**Calculated Drude plasma energy and Young's modulus of crystals of space group F-43m that contain molybdenum**

Below are the Drude plasma energy and Young's modulus of 11 crystals of space group F-43m that contain molybdenum. The values come from PBEsol calculations done in the unnamed code, not from measurement. The mean atomic mass is listed for reference and follows from the formula, not from any calculation.

```
crystal   Drude plasma energy (eV)  Young's modulus (GPa)  mean atomic mass (u)
TiVIrMo                      3.152                    315                  96.7
CoCuAgMo                     3.216                    103                  81.6
AlCu2Mo                      3.869                    104                  62.5
TiNbRhMo                     4.120                    253                  84.9
TiIrWMo                      4.366                    319                 130.0
TiNiWMo                      4.738                    205                  96.6
NbNiWMo                      4.946                    141                 107.8
ZrTiIrMo                     5.150                    227                 106.8
NbRuMo2                      5.234                    270                  96.5
TaW2Mo                       7.276                    334                 161.1
NbWMo2                       7.480                    308                 117.2
```

- The Young's modulus ranges from 103 GPa for CoCuAgMo to 334 GPa for TaW2Mo.
- In most cases, the crystal with the higher Young's modulus also has the higher mean atomic mass.
- Against the tendency, the mean atomic mass of NbRuMo2 is lower than that of NbNiWMo (96.5 u against 107.8 u), even though NbRuMo2 has the higher Young's modulus (270 GPa against 141 GPa).
- The tendency also fails for TiNbRhMo and TiNiWMo. Although the Young's modulus of TiNbRhMo (253 GPa) is higher than that of TiNiWMo (205 GPa), the mean atomic mass of TiNbRhMo (84.9 u) is lower than that of TiNiWMo (96.6 u).